Using the unnamed code with PBE, the longitudinal speed of sound, bulk modulus, effective hole mass and Poisson's ratio were calculated for 11 crystals that contain hafnium, and the results are collected in the table below.

\begin{tabular}{lrrrrr}
\hline
crystal & structure & longitudinal speed of sound (km/s) & bulk modulus (GPa) & hole mass (mₑ) & Poisson's ratio \\
\hline
Hf3TiS8 & Pmm2 & 2.6 & 15.3 & 0.41 & 0.2303 \\
Ba2Hf2S3O3 & Fmmm & 5.4 & 102.5 & 0.73 & 0.2425 \\
HfTiNi2Sn2 & Pmn2\_1 & 5.0 & 125.0 & 0.74 & 0.2582 \\
La4ZrHf3O14 & R-3m & 6.1 & 159.8 & 0.77 & 0.2711 \\
HfCd2SnO6 & R3 & 5.7 & 160.1 & 2.50 & 0.3030 \\
BaHfAl2O6 & P4/mmm & 6.9 & 185.4 & 2.05 & 0.2376 \\
CaHfAl2O6 & P4/mmm & 7.8 & 196.6 & 0.83 & 0.2270 \\
Zr3HfO8 & Immm & 7.3 & 198.5 & 1.97 & 0.2943 \\
MgHfAl2O6 & P4/mmm & 7.6 & 199.5 & 0.96 & 0.2594 \\
HfGeO4 & Cmmm & 6.7 & 205.2 & 1.77 & 0.2747 \\
Hf2SiGeO8 & I-4 & 6.6 & 219.7 & 1.50 & 0.3146 \\
\hline
\end{tabular}

Looking at the bulk modulus, the two ends of the range are Hf2SiGeO8 with 219.7 GPa and Hf3TiS8 with 15.3 GPa. The longitudinal speed of sound and the bulk modulus seem to follow each other: in most cases, a crystal with a higher longitudinal speed of sound also has a higher bulk modulus. CaHfAl2O6 departs from this tendency: its longitudinal speed of sound is higher than that of Hf2SiGeO8 (7.8 km/s against 6.6 km/s), yet its bulk modulus is lower (196.6 GPa against 219.7 GPa).